We calculated band gaps for 11 crystals of space group R3 with HSE06@PBE, using GPAW 26.7.0. The table gives the results. Before the calculations, each structure was relaxed with PBE. Mean atomic masses follow from the chemical formulas and are not results of the calculations.

| crystal | mean atomic mass (u) | band gap (eV) |
|---|---|---|
| NaNb2HO6 | 31 | 4.7 |
| Al4GaInN6 | 31 | 3.7 |
| MgZnSiSnO6 | 33 | 4.4 |
| Al3BiO6 | 39 | 3.9 |
| Mg2HfGeO6 | 40 | 5.4 |
| ZnCdGe2O6 | 42 | 3.3 |
| Cd2SiGeO6 | 42 | 3.4 |
| Ga3In3WO12 | 49 | 3.4 |
| TaNbAg2O6 | 59 | 4.0 |
| HfCd2SnO6 | 62 | 3.0 |
| HfAg2WS6 | 77 | 1.1 |

A higher mean atomic mass generally goes with a smaller band gap in this set. An exception: the mean atomic mass of Mg2HfGeO6 is higher than that of Al4GaInN6 (40 u against 31 u), whereas its band gap is larger (5.4 eV against 3.7 eV). The largest band gap is found for Mg2HfGeO6 and the smallest band gap for HfAg2WS6, at 5.4 eV and 1.1 eV.